**Computed heat capacity at 300 K, band gap and elastic constant C44 for crystals that contain strontium**

The following table contains the heat capacity at 300 K, band gap and elastic constant C44 of 11 crystals that contain strontium. These values were obtained by calculation with PBEsol, run in VASP.

```
crystal,isobaric heat capacity at 300 K (J/(K·mol of atoms)),band gap (eV),C44 (GPa)
SrI2 (fluorite),25.9,2.945,4
SrRh2 (cubic Laves),25.5,0.000,50
SrPd5 (P6/mmm),25.0,0.000,60
BaSrCl4 (P4/mmm),25.0,5.029,10
SrNi2Ge2 (I4/mmm),24.8,0.000,42
SrSn2As2 (R-3m),24.6,0.000,44
Sr3SnO (Pm-3m),24.2,0.000,41
SrFe2As2 (I4/mmm),23.7,0.000,54
SrCo2Si2 (I4/mmm),22.5,0.000,88
SrFe2P2 (I4/mmm),22.1,0.000,62
SrIn2H2 (P-3m1),19.7,0.000,29
```

The table showed a tendency for the band gap to be smaller in crystals where the elastic constant C44 was higher. Compared with SrI2, BaSrCl4 had a higher elastic constant C44, 10 GPa against 4 GPa, and yet a larger band gap, 5.029 eV against 2.945 eV, contrary to the tendency. The highest elastic constant C44 in the table was that of SrCo2Si2 (88 GPa), and the lowest was that of SrI2 (4 GPa).